Calculated volume per atom and formation energy of crystals of space group Cmmm

Take 13 crystals of space group Cmmm. Their volume per atom and formation energy, as listed below, were obtained from PBEsol calculations in Quantum ESPRESSO 7.5.

```
crystal        volume per atom (Å³)  formation energy (eV/atom)
Mg5ZnO6                        9.42                     -2.5525
VBO4                           8.17                     -1.8379
MgZn3O4                        9.62                     -1.7203
TaNb2N3                       10.48                     -1.1665
GeTeO4                        11.92                     -1.1613
GaCuO2                        12.32                     -1.1333
Ta4CN3                        10.62                     -1.0063
Al4NiPt2Rh                    13.37                     -0.8913
Al8CoRh2IrRu4                 12.96                     -0.7954
TiVSi2                        13.36                     -0.4892
YCo3Ni2                       13.12                     -0.1380
NbRu                          15.46                     -0.0578
CoNi3                         10.38                      0.0067
```

Put the formation energy next to the volume per atom. Where the formation energy is higher, the volume per atom is mostly larger as well. CoNi3 and Al4NiPt2Rh break the pattern. The formation energy of CoNi3 is higher: 0.0067 eV/atom against -0.8913 eV/atom. But its volume per atom is smaller: 10.38 Å³ against 13.37 Å³. Now split the table. 5 crystals contain oxygen. Their mean volume per atom is 10.29 Å³. The others average 12.47 Å³.